# A survey of mean nearest-neighbour distance and maximum zone-centre phonon frequency without LO shift in crystals with the rock-salt structure

This table gathers the mean nearest-neighbour distance and maximum zone-centre phonon frequency without LO shift of 15 crystals with the rock-salt structure, all computed at the PET-MAD-S 1.6 level with UPET.

| crystal | mean nearest-neighbour distance (Å) | max. phonon at Γ, no LO shift (cm⁻¹) |
|---|---|---|
| CsI | 3.8848 | 62 |
| AgI | 3.0794 | 50 |
| InSb | 3.0385 | 97 |
| CsF | 3.0089 | 128 |
| LuTe | 3.0051 | 141 |
| RbH | 2.9886 | 442 |
| GaBi | 2.9655 | 97 |
| ScTe | 2.9397 | 204 |
| HgS | 2.7688 | 125 |
| ScP | 2.6626 | 291 |
| SrO | 2.5823 | 210 |
| TiGe | 2.5768 | 303 |
| TaN | 2.1970 | 401 |
| MoC | 2.1846 | 342 |
| VO | 2.0819 | 257 |

Of all the entries, CsI shows the largest mean nearest-neighbour distance and VO the smallest: 3.8848 Å against 2.0819 Å. Crystals with a larger mean nearest-neighbour distance tend, on the whole, to have a lower maximum zone-centre phonon frequency without LO shift. The tendency does not hold everywhere. For RbH, the mean nearest-neighbour distance is 2.9886 Å, above the 2.5823 Å of SrO, but the maximum zone-centre phonon frequency without LO shift of RbH, 442 cm⁻¹, is higher than that of SrO, 210 cm⁻¹. Also at odds with the trend are CsF and GaBi. The mean nearest-neighbour distance of CsF, 3.0089 Å, is larger than that of GaBi, 2.9655 Å, whereas the maximum zone-centre phonon frequency without LO shift of CsF, 128 cm⁻¹, is higher than the 97 cm⁻¹ found for GaBi. Similar mean nearest-neighbour distances of 3.0089 Å and 2.9886 Å conceal a clear difference in maximum zone-centre phonon frequency without LO shift between CsF and RbH: 128 cm⁻¹ compared with 442 cm⁻¹.